Calculations with PBEsol in GPAW 26.7.0 provided the minimum direct gap, electron affinity and ionisation energy for the 9 films with (110) faces in the following table.

```
crystal,crystal structure,film,minimum direct gap (eV),electron affinity (eV),ionisation energy (eV)
BaSrO2(110),P4/mmm,5.4 Å,1.743,1.139,2.88
BaTe(110),rock salt,12.3 Å,1.129,2.714,3.84
LiH(110),rock salt,18.3 Å,2.687,1.542,4.23
MgZn2O3(110),–,"9 Å, Mg at the surface",0.839,3.492,4.33
Sn(110),diamond,"11.5 Å, H-capped",0.350,4.096,4.45
Si(110),diamond,"15.4 Å, H-capped",0.749,3.859,4.61
ZnSnSbP(110),–,"9 Å, P at the surface",0.471,4.613,4.91
CsCl(110),CsCl type,8.6 Å,4.374,1.043,5.42
Li3Cu2I5(110),–,"10 Å, Cu at the surface",1.555,4.207,5.73
```

- Where the minimum direct gap is larger, the electron affinity is in most cases smaller.
- This does not hold for Li3Cu2I5(110) and MgZn2O3(110). The minimum direct gap of Li3Cu2I5(110) is larger (1.555 eV against 0.839 eV), while its electron affinity is larger (4.207 eV against 3.492 eV).
- Of all entries, CsCl(110) has the largest minimum direct gap (4.374 eV) and Sn(110) the smallest (0.350 eV).